### Exercise on point defects in crystals that contain caesium: gap between filled and empty levels and maximum atomic spin moment

For this exercise we calculated the gap between filled and empty levels and maximum atomic spin moment of 14 point defects in crystals that contain caesium with HSE06, using VASP, and collected the results in the table. Each crystal structure was first relaxed with PBE, and the calculations started from these geometries.

| crystal | crystal structure | defect | gap between filled and empty levels (eV) | max. spin moment of an atom (μB) |
|---|---|---|---|---|
| Cs4PdPtC4 | P-3m1 | Ag-doped, cell of 40 atoms | 0.00 | 0.04 |
| CsPb2Br5 | I4/mcm | Ba-doped, cell of 32 atoms | 0.00 | 0.31 |
| Cs6ZnCdBr10 | I-42m | Br vacancy (next to 8 Br and 6 Cs), cell of 35 atoms | 0.00 | 0.10 |
| Cs2Rb2PCl | R-3m | Se-doped, cell of 24 atoms | 0.34 | 0.14 |
| Cs2SnCl6 | Fm-3m | Al-doped, cell of 36 atoms | 0.47 | 0.13 |
| Cs3La3Si2I4 | Cc | Hf-doped, cell of 24 atoms | 0.65 | 0.23 |
| Cs2Na2PBr | P4mm | 25% Pb | 0.69 | 0.13 |
| CsI | CsCl type | I interstitial, cell of 33 atoms | 1.02 | 0.32 |
| Cs2BiSbO4 | C2 | 25% N | 1.07 | 0.35 |
| CsCl | rock salt | Te-doped, cell of 32 atoms | 1.25 | 0.47 |
| CsMgCl3 | P6_3/mmc | Cl vacancy, cell of 29 atoms | 1.46 | 0.05 |
| CsBr | I4/mmm | Se-doped, −1.5% biaxial strain in the (001) plane, cell of 32 atoms | 1.56 | 0.51 |
| CsAlBr4 | Pnma | Br interstitial, cell of 25 atoms | 1.89 | 0.49 |
| Cs2CrAgCl6 | P-3m1 | Cs interstitial, cell of 31 atoms | 2.69 | 3.70 |

In most cases, the crystal with the larger gap between filled and empty levels also has the larger maximum atomic spin moment. Compare the Cl vacancy in CsMgCl3 with Ba-doped CsPb2Br5. Although the Cl vacancy in CsMgCl3 has the larger gap between filled and empty levels of the two (1.46 eV against 0.00 eV), its maximum atomic spin moment of 0.05 μB is smaller than the 0.31 μB of Ba-doped CsPb2Br5.